Table of minimum direct gap and electron affinity for films that contain tellurium

With r2SCAN in GPAW, the minimum direct gap and electron affinity were calculated for 15 films that contain tellurium, and the table collects the results. The calculations start from structures relaxed earlier with PBEsol.

```
crystal            crystal structure                     film  minimum direct gap (eV)  electron affinity (eV)
Li2In2TeS3(11-20)                  –   8 Å, Te at the surface                     2.33                     3.8
ZnTe(110)                zinc blende                   17.2 Å                     2.19                     3.2
ZnCdTe2(110)                   I-42d                   11.1 Å                     2.02                     3.4
CdTe(110)                          –   9 Å, Te at the surface                     1.90                     3.6
ZnCd2Te2Se(11-20)               P3m1                    8.8 Å                     1.86                     3.8
NaLiGa2Te4(100)                  I-4                    6.8 Å                     1.60                     3.7
Cd5HgTe3Se3(010)                  Cm                   13.4 Å                     1.24                     4.3
Al2TeC(11-20)                    R3m                    7.2 Å                     1.20                     3.7
CdSnTeSe(11-20)                  R3m                    8.5 Å                     1.19                     3.8
PbTe(110)                  rock salt                    9.1 Å                     1.16                     3.8
PtTeSe(11-20)                   P3m1                    3.9 Å                     0.96                     4.0
GeTe(11-20)                        –  10 Å, Ge at the surface                     0.72                     4.2
Ru2Te3S(010)                       –   13 Å, S at the surface                     0.68                     4.8
GaInTe2(11-20)                  R-3m                    4.2 Å                     0.60                     4.8
Os3Te2Se4(001)                     –   9 Å, Te at the surface                     0.36                     4.4
```

As a tendency, crystals whose electron affinity is larger have a smaller minimum direct gap. A counterexample is Li2In2TeS3(11-20), whose electron affinity of 3.8 eV is larger than the 3.6 eV of CdTe(110), while its minimum direct gap, 2.33 eV, is larger than the 1.90 eV found for CdTe(110). In the table, the largest minimum direct gap belongs to Li2In2TeS3(11-20) (2.33 eV) and the smallest minimum direct gap to Os3Te2Se4(001) (0.36 eV).